The following table gives work function and density of states near the Fermi level for 11 single layers. The values were obtained with r2SCAN, as implemented in GPAW. All calculations start from structures relaxed with PBE+D3(BJ).

| crystal | work function (eV) | DOS within 0.2 eV of the Fermi level (states/eV per atom) |
|---|---|---|
| Nb2PdS6 | 5.669 | 0.16 |
| HfTe2 | 4.782 | 0.23 |
| TiSe2 | 5.431 | 0.25 |
| ZrTe2 | 4.916 | 0.28 |
| Ta2SiS2 | 5.225 | 0.32 |
| TaSnSe4 | 5.391 | 0.40 |
| ReMoS4 | 4.636 | 0.48 |
| NbWSe4 | 5.474 | 0.52 |
| PtTe | 4.768 | 0.55 |
| VS2 | 5.552 | 0.75 |
| NbS2 | 6.173 | 0.85 |

The work function ranges from 4.636 eV for ReMoS4 to 6.173 eV for NbS2. For these crystals, the work function and the density of states near the Fermi level appear unrelated. Crystals that contain niobium, 3 in this table, reach a mean work function of 5.772 eV. The remaining crystals have a mean of 5.088 eV.